# Results for films that contain oxygen: surface energy, electron affinity and band gap

The table lists the surface energy, electron affinity and band gap of 15 films that contain oxygen, as calculated with PBE in VASP.

| crystal | crystal structure | film | surface energy (J/m²) | electron affinity (eV) | band gap (eV) |
|---|---|---|---|---|---|
| SiGeO4(001) | P2_1 | 21.4 Å | 1.42 | 5.5 | 2.53 |
| Y2SO2(11-20) | P-3m1 | 5.7 Å | 1.19 | 2.2 | 2.03 |
| SiO2(100) | P4_32_12 | 7.6 Å | 0.55 | 2.6 | 5.46 |
| MgO(10-10) | P6_3/mmc | 9.1 Å | 1.07 | 2.3 | 3.01 |
| HfSnO4(100) | C2/m | 10.5 Å | 1.15 | 4.3 | 1.64 |
| HfO2(101) | P4_2/nmc | 11.9 Å | 1.13 | 2.6 | 4.23 |
| Sr2NiWO6(100) | I4/m | 5.6 Å | 0.82 | 3.6 | 0.64 |
| MgSiO3(001) | Pnma | 9.7 Å | 1.26 | 3.3 | 3.37 |
| Na2LiCo3O6(100) | C2/m | 12.6 Å | 0.69 | 2.5 | 0.58 |
| HfTiO4(100) | C2/m | 10.3 Å | 0.90 | 3.7 | 2.34 |
| Li2ZrO3(010) | C2/c | 4.5 Å | 2.55 | 3.0 | 1.80 |
| MgCoO2(100) | Pmn2_1 | 9.8 Å | 0.94 | 3.7 | 0.28 |
| TaNbO5(010) | Cm | 5.8 Å | 0.61 | 3.7 | 2.49 |
| ScAlO3(100) | C2/m | 10.6 Å | 1.57 | 4.5 | 2.85 |
| Mg3ZnO4(010) | C2/m | 4.5 Å | 2.04 | 3.7 | 0.62 |

Among these crystals, the band gap of SiO2(100) is the largest, at 5.46 eV. That of MgCoO2(100) is the smallest, at 0.28 eV. The electron affinity and the band gap show no clear relation in this table. Among the crystals listed, 3 contain silicon. Their mean band gap is 3.79 eV, compared with 1.88 eV for the rest.